Crystals of space group Pmm2 that contain platinum: maximum atomic spin moments

Here we look at 18 crystals of space group Pmm2 that contain platinum. Their maximum atomic spin moments were calculated with PBE in GPAW and are given in the table. The mean atomic mass simply follows from each formula and does not come from the calculations.

```
crystal       max. spin moment of an atom (μB)  mean atomic mass (u)
Mn3NiPdPt                                3.788                 87.50
Mn2Ni6Pd3Pt                              3.605                 81.36
MnCoNi3Pt3                               3.526                109.40
MnCoPdPt                                 3.518                103.84
MnFeNi4Pt2                               3.467                 91.96
MnNi4PdPt2                               3.371                 98.29
Fe3Ni4Pd4Pt                              3.158                 85.26
Fe2Ni2PdPt3                              3.125                115.09
Fe3Ni4Pd2Pt3                             3.116                100.03
Fe2Ni6Pd3Pt                              3.066                 81.52
Fe2CoNi2Pt3                              3.026                109.16
FeNi2Pt                                  3.026                 92.08
Fe2Co2Ni3Pt                              2.915                 75.09
Fe3NiPdPt                                2.910                 87.95
CoNi3PdPt3                               1.996                115.83
Co2Ni6Pd3Pt                              1.935                 82.03
CoCuAuPt                                 1.934                128.63
Co4Ni2Cu5Pt                              1.808                 72.16
```

Sorting by mean atomic mass leaves the maximum atomic spin moment without a clear pattern. With mean atomic masses of 81.36 u and 82.03 u, Mn2Ni6Pd3Pt and Co2Ni6Pd3Pt are nearly alike in this respect, yet the maximum atomic spin moment of Mn2Ni6Pd3Pt is 3.605 μB and that of Co2Ni6Pd3Pt is 1.935 μB.